# Films that contain phosphorus: minimum direct gap and electron affinity

For 19 films that contain phosphorus, we calculated minimum direct gap and electron affinity with revPBE in GPAW. The results are in the table. All crystal structures had been relaxed with PBEsol before these calculations.

\begin{tabular}{lrrrr}
\hline
crystal & crystal structure & film & minimum direct gap (eV) & electron affinity (eV) \\
\hline
Al3As2P(010) & Cc & 11.9 Å & 1.45 & 4.321 \\
Al3Ga2AsP4(010) & Cm & 7.8 Å & 1.57 & 4.053 \\
GaP(110) & zinc blende & 5.8 Å & 0.84 & 4.840 \\
MgCd2AsP(11-20) & P3m1 & 4.2 Å & 1.02 & 3.757 \\
Ga2AsP(11-20) & P3m1 & 5.9 Å & 1.43 & 4.315 \\
CdSiP2(11-20) & R3m & 7.8 Å & 0.73 & 4.457 \\
In3SbP2(11-20) & P3m1 & 4.3 Å & 1.87 & 3.268 \\
Al2SbP(11-20) & P3m1 & 8.2 Å & 1.29 & 3.748 \\
In2AsP(11-20) & P3m1 & 6.3 Å & 1.54 & 3.968 \\
Ga5As3P2(010) & Cm & 3.9 Å & 1.92 & 3.381 \\
Zn2PI(11-20) & R3m & 8.1 Å & 2.06 & 3.249 \\
InBAsP(11-20) & P3m1 & 3.7 Å & 1.17 & 4.001 \\
AlGa3As2P2(010) & Cm & 3.9 Å & 2.02 & 3.580 \\
AlGaSbP(11-20) & R3m & 4.1 Å & 1.85 & 3.610 \\
Ga2InSbP2(11-20) & P3m1 & 8.1 Å & 1.22 & 3.727 \\
Al2GaP3(11-20) & P3m1 & 5.8 Å & 0.56 & 4.962 \\
GaIn2AsP2(010) & Imm2 & 8.2 Å & 1.11 & 3.837 \\
Al3SbAsP(010) & Cm & 6.1 Å & 0.33 & 4.878 \\
Ga2InP3(010) & Imm2 & 17.7 Å & 1.53 & 4.277 \\
\hline
\end{tabular}

A larger electron affinity tends to go with a smaller minimum direct gap. The trend fails for Al3As2P(010) and MgCd2AsP(11-20). Al3As2P(010) has the larger electron affinity of the two, 4.321 eV against 3.757 eV. Still, its minimum direct gap is larger, at 1.45 eV against 1.02 eV.

Al3Ga2AsP4(010) and Ga2InSbP2(11-20) break the trend too. The electron affinity is 4.053 eV for Al3Ga2AsP4(010) and 3.727 eV for Ga2InSbP2(11-20), so it is larger for Al3Ga2AsP4(010). The minimum direct gap is 1.57 eV for Al3Ga2AsP4(010) and 1.22 eV for Ga2InSbP2(11-20), so Al3Ga2AsP4(010)'s minimum direct gap is larger. The minimum direct gap is largest for Zn2PI(11-20), with 2.06 eV, and smallest for Al3SbAsP(010), with 0.33 eV.